Formation energy and band gap of crystals that contain selenium

We ran r2SCAN calculations in GPAW on 7 crystals that contain selenium, and what you see in the table are the resulting formation energy and band gap. Unlike the other values, the mean atomic mass doesn't come from a calculation. The formula fixes it.

```
crystal              mean atomic mass (u)  formation energy (eV/atom)  band gap (eV)
Hf2Te3Se (Pm)                      136.46                       -1.14            0.0
Ga2GeTe2Se2 (I-4m2)                 89.32                       -0.18            0.0
InCuSeS (P-4)                       72.35                       -0.61            0.2
HfSnTe2Se2 (C2)                    118.39                       -0.57            0.7
Mg2TeSe (R3m)                       63.80                       -1.24            2.4
Mg2PbSe2S (Cmc2_1)                  74.30                       -1.16            2.5
Mg2SeS (Fmmm)                       39.91                       -1.57            2.8
```

Compare Hf2Te3Se and Mg2PbSe2S. Their formation energy is nearly the same, -1.14 eV/atom and -1.16 eV/atom, but their band gap differs clearly, 0.0 eV against 2.5 eV. A crystal with a higher formation energy here usually has a smaller band gap, though it isn't a strict rule. If you compare HfSnTe2Se2 with Hf2Te3Se, it goes against the trend. HfSnTe2Se2 has the higher formation energy (-0.57 eV/atom against -1.14 eV/atom), and still its band gap (0.7 eV) is larger than that of Hf2Te3Se (0.0 eV). These calculations do not settle whether the crystals can be made. Some of them have only ever existed on paper.